Films that contain hafnium: ionisation energy, minimum direct gap and electron affinity

The table lists 6 films that contain hafnium with their ionisation energy, minimum direct gap and electron affinity, calculated with vdW-DF-cx in SIESTA 5.4.2. Prior to these calculations, all structures had been relaxed with PBEsol.

```
crystal,crystal structure,film,ionisation energy (eV),minimum direct gap (eV),electron affinity (eV)
Hf2TiSi3C6(11-20),–,"10 Å, Ti at the surface",3.850,0.8,3.31
HfSiO4(110),F-43m,11.6 Å,5.280,0.9,4.39
HfSiC2(11-20),–,"10 Å, Hf at the surface",3.524,1.0,2.74
HfTiO4(010),P2_12_12,7.6 Å,6.336,2.6,3.73
HfO2(001),Pbca,15.1 Å,7.135,3.4,3.83
ZrHfO4(110),I4_1/a,7.1 Å,5.749,3.6,2.25
```

A higher ionisation energy tends to go with a larger minimum direct gap, though not in every case. Against the tendency, the minimum direct gap of Hf2TiSi3C6(11-20) is smaller than that of HfSiC2(11-20) (0.8 eV against 1.0 eV), although Hf2TiSi3C6(11-20) has the higher ionisation energy (3.850 eV against 3.524 eV). A mean minimum direct gap of 0.9 eV is found for the 3 crystals that contain silicon, against 3.2 eV for the rest.